Below are density, volume per atom, formation energy and band gap of 12 crystals of space group Cm that contain arsenic. None of the values is measured. They were computed in CP2K with PBE+D4.

```
crystal       density (g/cm³)  volume per atom (Å³)  formation energy (eV/atom)  band gap (eV)
Al3Ga2InAs6               4.6                23.845                     −0.3273           0.76
In2SbAs                   5.5                31.939                     −0.1065           0.00
Al6Sb2As3P                3.8                24.356                     −0.3266           1.21
Al3Ga3AsN5                4.8                12.614                     −0.7519           0.00
Ga7InAs7P                 5.2                23.311                     −0.2798           0.17
AlGa3Bi2As2               6.1                27.298                     −0.0647           0.00
In3SbAsP                  5.3                29.695                     −0.1255           0.00
Ga3SbAsP                  5.1                23.728                     −0.2496           0.32
Al3SbAsP                  3.6                23.802                     −0.3426           0.88
Ga5In2Sb5As2              5.5                28.743                     −0.1086           0.00
Cu2AuAsSeS3               5.9                20.210                     −0.1106           0.00
Cu2AuAsSe3S               6.4                21.817                     −0.0276           0.00
```

Sorting by density roughly sorts by formation energy too. The crystals with a higher density mostly show a higher formation energy. Compare Al3Ga3AsN5 with Al6Sb2As3P. The density of Al3Ga3AsN5 is higher, at 4.8 g/cm³ against 3.8 g/cm³. The formation energy of Al3Ga3AsN5 is lower, at −0.7519 eV/atom against −0.3266 eV/atom. This breaks the trend. Along Al3SbAsP −0.3426 eV/atom, Ga3SbAsP −0.2496 eV/atom, In3SbAsP −0.1255 eV/atom, one element moves down a group. The formation energy goes up without a break. The formation energy spans from −0.7519 eV/atom for Al3Ga3AsN5 to −0.0276 eV/atom for Cu2AuAsSe3S.